The table below lists the minimum direct gaps of 6 crystals that contain mercury, calculated with LDA in VASP. The crystal structures were relaxed with PBEsol before these calculations. Mean atomic masses were obtained from the formulas, not from the calculations.

| crystal | structure | mean atomic mass (u) | minimum direct gap (eV) |
|---|---|---|---|
| Mg2Cd3Hg3O8 | Pm | 69.73 | 0.149 |
| HgO | P3_221 | 108.29 | 1.514 |
| MgZn3Hg2Te6 | Cm | 115.60 | 0.313 |
| HgS | P3_221 | 116.33 | 1.241 |
| HgSe | P3_221 | 139.78 | 0.636 |
| HgTe | P3_221 | 164.09 | 0.515 |

Of all entries, HgO has the largest minimum direct gap (1.514 eV) and Mg2Cd3Hg3O8 the smallest (0.149 eV). Between mean atomic mass and minimum direct gap, the table shows no evident trend.

Down one group of the periodic table, with all else unchanged, the minimum direct gap decreases at every step: HgO 1.514 eV, HgS 1.241 eV, HgSe 0.636 eV, HgTe 0.515 eV. For MgZn3Hg2Te6 and HgS, the mean atomic mass is nearly identical (115.60 u, 116.33 u), while the minimum direct gap is 0.313 eV and 1.241 eV respectively.